**Calculated volume per atom and minimum optical phonon frequency for crystals of space group Fmm2**

Each of the 16 crystals of space group Fmm2 in this table has its volume per atom and minimum optical phonon frequency given, calculated with PET-MAD-S 1.6 in UPET.

| crystal | volume per atom (Å³) | min. optical phonon at Γ (cm⁻¹) |
|---|---|---|
| TaNb7N8 | 10.9 | 171.26 |
| VWMoSi6 | 13.0 | 153.55 |
| W5Si9Ge | 13.5 | 100.33 |
| W2MoSi5Ge | 13.6 | 143.75 |
| TaWMoSi6 | 13.6 | 138.80 |
| NbWMoSi6 | 13.7 | 151.49 |
| PtRu7 | 13.7 | 94.76 |
| W5Si7Ge3 | 13.8 | 95.20 |
| ZnRh2Ge3 | 15.6 | 66.06 |
| Pd12Sn3Sb | 16.1 | 44.10 |
| InRh2Ge3 | 16.7 | 76.31 |
| ZrTa2NbSi2 | 16.8 | 115.38 |
| Cs2PtH3F3 | 19.6 | 68.76 |
| Si3Sn | 24.8 | 111.92 |
| Ga2Ag2Te3Se | 25.4 | -55.87 |
| Cs2PtI3F3 | 33.9 | -29.82 |

The volume per atom ranges from 10.9 Å³ for TaNb7N8 up to 33.9 Å³ for Cs2PtI3F3. Crystals with a higher minimum optical phonon frequency mostly have a smaller volume per atom. ZnRh2Ge3 and Si3Sn are one counterexample. The minimum optical phonon frequency of Si3Sn (111.92 cm⁻¹) is higher than that of ZnRh2Ge3 (66.06 cm⁻¹), but the volume per atom of Si3Sn (24.8 Å³) is larger than that of ZnRh2Ge3 (15.6 Å³). One thing to read off this table: a negative frequency here is an imaginary frequency written with a minus sign. Where one appears, the structure is not stable in this form.